The table below gathers 8 crystals that contain germanium and gives their volume per atom and density, all calculated with PBE in GPAW.

```
crystal     structure  volume per atom (Å³)  density (g/cm³)
HfCo6Ge6       P6/mmm                  13.3             9.32
VNiSi2Ge2        F222                  13.9             6.18
Ag6GeSn          Pmm2                  18.7             9.33
Si5Ge3           P3m1                  21.7             3.43
Al4SiGeS10     Pmn2_1                  21.9             2.51
GeSn2C         P6_3mc                  22.6             5.91
Ge5Te4S            Cm                  26.6             5.66
RbNaGeAs2        Ima2                  33.1             3.32
```

In most cases, the crystals with the higher density turn out to be the ones with the smaller volume per atom. GeSn2C and Si5Ge3 go against the tendency: GeSn2C has the higher density of the two (5.91 g/cm³ against 3.43 g/cm³), while its volume per atom is larger (22.6 Å³ against 21.7 Å³). Why is GeSn2C denser than Si5Ge3 when its volume per atom is larger? Because its atoms are heavier on average, 81 u against 45 u, and the greater mass more than makes up for the extra room.

It is typical for PBE to give slightly larger volumes than measured, and the densities are correspondingly a little too low.